# Comparison of crystals that contain molybdenum by calculated densities of states near the Fermi level

Calculations with PBEsol in FLEUR were carried out for 12 crystals that contain molybdenum. The resulting densities of states near the Fermi level are summarized in the table. The mean atomic mass is not a result of the calculations but follows directly from the chemical formula.

| crystal | DOS within 0.2 eV of the Fermi level (states/eV per atom) | mean atomic mass (u) |
|---|---|---|
| HfTaW2Mo2 (Imm2) | 0.520 | 153.2 |
| NbV2MoS6 (R3) | 0.692 | 48.3 |
| TaWMo2 (F-43m) | 0.426 | 139.2 |
| MoB2 (R-3m) | 0.307 | 39.2 |
| RuMoSi (half-Heusler) | 0.176 | 75.0 |
| Mo2AlC (P6_3/mmc) | 0.486 | 57.7 |
| ZrTiMoN3 (P3m1) | 0.485 | 46.2 |
| Ta2WMo2 (C2/m) | 0.497 | 147.5 |
| Nb2Mo (CdI2 type) | 0.845 | 93.9 |
| TaWMo2 (Heusler) | 0.454 | 139.2 |
| WMo3 (P4/mmm) | 0.554 | 117.9 |
| ZrTiMo2N4 (Pmm2) | 0.517 | 48.4 |

Values of the density of states near the Fermi level range from 0.176 states/eV per atom for RuMoSi to 0.845 states/eV per atom for Nb2Mo. A clear correlation between mean atomic mass and density of states near the Fermi level is not found in the present data.